## Results for crystals of space group P-6m2: minimum optical phonon frequency, Young's modulus and elastic constant C13

All values in the table were calculated with PET-MAD-S 1.6 using UPET. They cover the minimum optical phonon frequency, Young's modulus and elastic constant C13 of 9 crystals of space group P-6m2.

```
crystal   min. optical phonon at Γ (cm⁻¹)  Young's modulus (GPa)  C13 (GPa)
TaNbB2                             184.17                    245         58
ZrTaN2                             153.62                    438         94
NbRuGe                              77.60                    168         92
K2ZnCdP2                            55.14                     64         12
VRuGe                               42.90                    129         54
TaRuGe                              36.73                    138         76
TaNbRuC                             34.62                    215        183
Ge2Pb                               21.44                     57         29
Al6CuIr                            -63.49                     47         64
```

ZrTaN2 marks the upper end of the Young's modulus range with 438 GPa, and Al6CuIr the lower end with 47 GPa. Where the minimum optical phonon frequency is higher, the Young's modulus is usually higher too. The trend does not hold for K2ZnCdP2 compared with TaNbRuC. With a minimum optical phonon frequency of 55.14 cm⁻¹ against 34.62 cm⁻¹, K2ZnCdP2 still has the lower Young's modulus, 64 GPa against 215 GPa. Of the entries, 4 contain tantalum. Their mean Young's modulus is 259 GPa, compared with 93 GPa for the remainder. VRuGe 129 GPa, NbRuGe 168 GPa, TaRuGe 138 GPa: with one element moving down its group, the Young's modulus goes up at some steps and down at others.

The table reports imaginary phonon frequencies as negative values. Any such value means that the structure is not stable in this form.